Mean nearest-neighbour distance and work function for films that contain silver

Listed: 11 films that contain silver, with their mean nearest-neighbour distance and work function from PBEsol calculations in VASP.

```
crystal,crystal structure,film,mean nearest-neighbour distance (Å),work function (eV)
Ag2W3(010),Fmmm,6.7 Å,2.692,4.788
AgAu(11-20),R-3m,7.2 Å,2.801,4.724
Al3Cu2Ag(11-20),–,"8 Å, Ag at the surface",2.584,4.544
Ag3NO2(101),–,"8 Å, N at the surface",2.040,5.514
Al4Ag3(11-20),R3m,4.4 Å,2.594,4.492
Ag2O(11-20),CdI2 type,6.2 Å,2.213,4.990
MgAl2AgPt4(001),–,"10 Å, Ag at the surface",2.554,4.851
Ca2GaAg(010),Amm2,4.1 Å,2.797,2.603
CdAg3(100),Pnnm,5.0 Å,2.838,4.369
AgS(010),C2/c,4.2 Å,2.461,5.401
Ag3Au(111),Cu3Au type,7.0 Å,2.856,4.799
```

Crystals with a larger mean nearest-neighbour distance mostly have a smaller work function. This does not hold for Ag3Au(111) and Al4Ag3(11-20). The mean nearest-neighbour distance of Ag3Au(111), 2.856 Å, exceeds the 2.594 Å of Al4Ag3(11-20), but the work function of Ag3Au(111) is larger: 4.799 eV against 4.492 eV.

Similar mean nearest-neighbour distance, different work function: AgAu(11-20) has 2.801 Å and 4.724 eV, Ca2GaAg(010) has 2.797 Å and 2.603 eV. Range of the mean nearest-neighbour distance: from 2.040 Å for Ag3NO2(101) to 2.856 Å for Ag3Au(111).